Here we have 12 films with (0001) faces. Their surface energy, density of states near the Fermi level and mean nearest-neighbour distance were computed with PBE, using VASP 6.6.1.

```
crystal       crystal structure    film  surface energy (J/m²)  DOS within 0.2 eV of the Fermi level (states/eV per atom)  mean nearest-neighbour distance (Å)
Ti(0001)                    hcp  18.6 Å                   1.97                                                        1.4                                 2.80
Mn3Sn(0001)            P6_3/mmc   6.5 Å                   1.55                                                        1.1                                 2.70
LiAg2(0001)               P-3m1  13.6 Å                   0.57                                                        0.3                                 2.75
Co(0001)               P6_3/mmc   6.1 Å                   2.14                                                        1.2                                 2.44
Ru(0001)                    hcp   4.3 Å                   2.54                                                        1.4                                 2.53
Ag(0001)                    hcp   9.7 Å                   0.71                                                        0.3                                 2.92
Tl(0001)                    hcp   8.3 Å                   0.28                                                        0.8                                 3.48
Ga3Ni2(0001)              P-3m1   9.9 Å                   1.34                                                        0.4                                 2.45
TaCo3(0001)                R-3m  16.7 Å                   2.70                                                        1.3                                 2.49
Ni(0001)                    hcp  10.2 Å                   1.84                                                        2.1                                 2.47
Zn(0001)                    hcp  12.3 Å                   0.32                                                        0.2                                 2.66
Ag3As(0001)            P6_3/mmc   4.8 Å                   0.57                                                        0.3                                 2.87
```

For the surface energy, the extremes are TaCo3(0001) (2.70 J/m²) and Tl(0001) (0.28 J/m²). The surface energy and the density of states near the Fermi level tend to go up together: where the surface energy is higher, the density of states near the Fermi level is mostly higher as well. The tendency does not hold for Ag(0001) and Tl(0001). The surface energy is 0.71 J/m² for Ag(0001) and 0.28 J/m² for Tl(0001), while the density of states near the Fermi level is 0.3 states/eV per atom and 0.8 states/eV per atom respectively, so the density of states near the Fermi level of Ag(0001) is lower. Likewise, when we compare TaCo3(0001) with Ni(0001), we see a higher surface energy for TaCo3(0001) (2.70 J/m² vs. 1.84 J/m²) together with a lower density of states near the Fermi level (1.3 states/eV per atom vs. 2.1 states/eV per atom). Averaged over the 3 crystals that contain silver, the surface energy is 0.62 J/m², compared with 1.63 J/m² for the rest.